### Calculated formation energy, mean nearest-neighbour distance and band gap of crystals of three elements

The table lists formation energy, mean nearest-neighbour distance and band gap for 11 crystals of three elements. All values were calculated with LAK in VASP.

```
crystal,formation energy (eV/atom),mean nearest-neighbour distance (Å),band gap (eV)
Sr3SbN (Pm-3m),-1.020,2.8344,0.534
ZnAuAs (half-Heusler),0.075,2.7113,0.000
LaTaO4 (Cmmm),-3.391,2.0647,2.891
ZrSiO4 (P-42_1m),-3.124,1.8355,3.268
NbAlFe2 (Heusler),-0.036,2.5747,0.911
HfPbO3 (cubic perovskite),-2.924,2.2450,3.021
TiClF3 (cubic perovskite),-2.745,2.1552,0.000
HfTaN2 (P-6m2),-1.307,2.2614,0.000
Cs2SiF6 (Fm-3m),-3.447,2.0274,7.987
NbAl10W (P312),-0.218,2.7569,0.000
GaAl3N4 (P-4m2),-1.362,1.9054,4.255
```

With 2.0647 Å and 2.0274 Å, the mean nearest-neighbour distances of LaTaO4 and Cs2SiF6 nearly match. Their band gaps, 2.891 eV and 7.987 eV, do not. Crystals with a larger mean nearest-neighbour distance mostly have a smaller band gap. NbAlFe2 and TiClF3 go against this tendency. NbAlFe2 has the larger mean nearest-neighbour distance of the two (2.5747 Å against 2.1552 Å). Yet its band gap is larger: 0.911 eV against 0.000 eV.